For 12 crystals that contain arsenic, we calculated the elastic constant C33, elastic constant C11 and maximum zone-centre phonon frequency without LO shift. The calculations used PET-MAD-S 1.6 and were carried out in UPET 0.3.1.

| crystal | structure | C33 (GPa) | C11 (GPa) | max. phonon at Γ, no LO shift (cm⁻¹) |
|---|---|---|---|---|
| Sr2TlAsI2 | P-6m2 | 49.0 | 36 | 167.15 |
| Cs2LiAsBr6 | P4/mmm | 20.7 | 44 | 202.77 |
| Hg2AsI | R-3m | 67.9 | 52 | 114.22 |
| Al3In3Sb5As | P3m1 | 96.3 | 83 | 326.29 |
| Zn2AsI | P3m1 | 39.8 | 84 | 265.68 |
| Ga3AgAs2Te2 | P-4m2 | 83.4 | 94 | 254.89 |
| Al4Sb3As | P3m1 | 116.8 | 97 | 351.94 |
| ZnCdSi2As4 | I-4 | 96.0 | 103 | 384.71 |
| ScAl2BAs4 | P3m1 | 173.0 | 109 | 600.21 |
| Ga4SbAs4N | R3m | 116.4 | 117 | 488.09 |
| V2SiAs2S2 | P-6m2 | 165.7 | 147 | 640.56 |
| Al2GaAsN4 | I-42m | 221.1 | 221 | 660.89 |

Look down the table, and a pattern appears. A higher maximum zone-centre phonon frequency without LO shift generally goes with a higher elastic constant C11. Al3In3Sb5As and Ga3AgAs2Te2 break the pattern. The maximum zone-centre phonon frequency without LO shift of Al3In3Sb5As, 326.29 cm⁻¹, is higher than the 254.89 cm⁻¹ of Ga3AgAs2Te2. Even so, its elastic constant C11 is lower: 83 GPa against 94 GPa. Crystals that contain iodine number 3 here. They have a mean maximum zone-centre phonon frequency without LO shift of 182.35 cm⁻¹, while the others have one of 434.48 cm⁻¹. Of all the crystals here, Al2GaAsN4 has the highest maximum zone-centre phonon frequency without LO shift, at 660.89 cm⁻¹. Hg2AsI has the lowest, at 114.22 cm⁻¹.